**Table of volume per atom and minimum direct gap: crystals of space group Imm2**

Listed below are 7 crystals of space group Imm2 with their volume per atom and minimum direct gap. All values were calculated with PBE, using CP2K 2026.2.

```
crystal     volume per atom (Å³)  minimum direct gap (eV)
Ga3As2P                   22.925                    0.476
YScInN3                   13.201                    1.507
Al4GaIn2P7                22.384                    1.404
AlIn2AsP2                 25.516                    0.816
AlGa2As3                  23.900                    0.606
Si7Ge3                    21.376                    0.827
SnSiO4                    21.468                    2.515
```

A larger minimum direct gap tends to go with a smaller volume per atom, though not in every case. One exception: AlIn2AsP2 has a larger minimum direct gap than Ga3As2P, 0.816 eV against 0.476 eV, but a larger volume per atom, 25.516 Å³ against 22.925 Å³.